Table of density, band gap and volume per atom for crystals of space group C2/m

Here are 9 crystals of space group C2/m. The columns show density, band gap and volume per atom. These are calculated values. The method is HSE06+D3, and the program is VASP.

```
crystal     density (g/cm³)  band gap (eV)  volume per atom (Å³)
AlSbCl6               2.328            4.6                32.224
RuC3Br2O3             3.133            3.6                20.313
Sb2Te2Se              6.284            0.4                30.529
Hf2TiSe4S2            6.152            0.8                23.539
AlSbBr6               3.505            3.7                37.200
SbSe2                 5.625            1.3                27.524
HfTiS4                4.667            1.1                21.029
ZrTiS4                3.467            1.1                21.341
Ga2Te5                5.672            0.9                32.517
```

The top value of the band gap belongs to AlSbCl6: 4.6 eV. The bottom value belongs to Sb2Te2Se: 0.4 eV. Compare the density with the band gap. Crystals with a higher density mostly have a smaller band gap. This is a tendency, not a rule. SbSe2 and ZrTiS4 break this trend. SbSe2 has the higher density of the two, 5.625 g/cm³ against 3.467 g/cm³. Yet its band gap is larger: 1.3 eV against 1.1 eV. AlSbBr6 and ZrTiS4 are close in density, with 3.505 g/cm³ and 3.467 g/cm³. They differ clearly in band gap. The values are 3.7 eV and 1.1 eV.